Calculated change in volume per atom, maximum gap near the Fermi level and substitution energy for indium-doped crystals

Here are 10 indium-doped crystals. The columns show change in volume per atom, maximum gap near the Fermi level and substitution energy. These are calculated values. The method is r2SCAN+rVV10, and the program is the unnamed code.

```
crystal     crystal structure                      defect  change in volume (%)  max. gap near the Fermi level (eV)  substitution energy (eV)
GeSnO4                   Cmmm  In-doped, cell of 24 atoms                 4.814                                1.93                     2.155
ZnSiN2                 Pna2_1  In-doped, cell of 32 atoms                 3.789                                3.11                     6.024
MgZnGeSnO6                 R3  In-doped, cell of 40 atoms                 2.860                                2.81                     1.592
Mg3Zn2O5               I4/mmm  In-doped, cell of 50 atoms                 2.776                                2.42                     5.021
Mg2SiO4                spinel  In-doped, cell of 56 atoms                 2.533                                4.08                     6.227
Cu2O                    Pn-3m  In-doped, cell of 48 atoms                 2.388                                0.77                     0.162
BaBBiS4                   P-1  In-doped, cell of 42 atoms                 1.655                                1.82                     1.026
ZnGa2SiAs4              I-42m  In-doped, cell of 40 atoms                 1.152                                1.31                     0.320
GeSb2Te4                  R3m  In-doped, cell of 28 atoms                -0.886                                0.28                    -0.700
Bi2SeO2                I4/mmm  In-doped, cell of 25 atoms                -1.213                                1.12                    -0.336
```

There is a trend here. Where the change in volume per atom is larger, the substitution energy is mostly higher as well. In-doped GeSnO4 and In-doped Mg2SiO4 break this trend. In-doped GeSnO4 has the larger change in volume per atom of the two, 4.814 % against 2.533 %. Yet its substitution energy is lower: 2.155 eV against 6.227 eV. In-doped GeSnO4 has the largest change in volume per atom in the table, at 4.814 %. In-doped Bi2SeO2 has the smallest, at -1.213 %.

All defects here carry no charge. Atoms are exchanged with the pure elements.